Here 7 crystals of space group I-4 are set side by side by their mean nearest-neighbour distance, isotopically pure lattice thermal conductivity at 300 K and lattice parameter c. Every value was computed with PET-MAD-S 1.6+D3(BJ) using UPET 0.3.1.

```
crystal,mean nearest-neighbour distance (Å),"lattice thermal conductivity at 300 K, single isotopes (W/(m K))",c (Å)
Ga2HgS4,2.320,2,10.20
InAsS4,2.225,3,9.34
LiZnPS4,2.138,5,8.95
GaAsS4,2.197,6,9.19
AlAsS4,2.191,7,9.08
Ga2CdS4,2.316,7,10.12
ZnGa2S4,2.286,14,10.33
```

The isotopically pure lattice thermal conductivity at 300 K spans a range from 2 W/(m K) for Ga2HgS4 up to 14 W/(m K) for ZnGa2S4. The isotopically pure lattice thermal conductivity at 300 K and the lattice parameter c show no clear connection in this table. Replacing a single element with the next one down its group of the periodic table lowers the isotopically pure lattice thermal conductivity at 300 K at every step: AlAsS4 7 W/(m K), GaAsS4 6 W/(m K), InAsS4 3 W/(m K).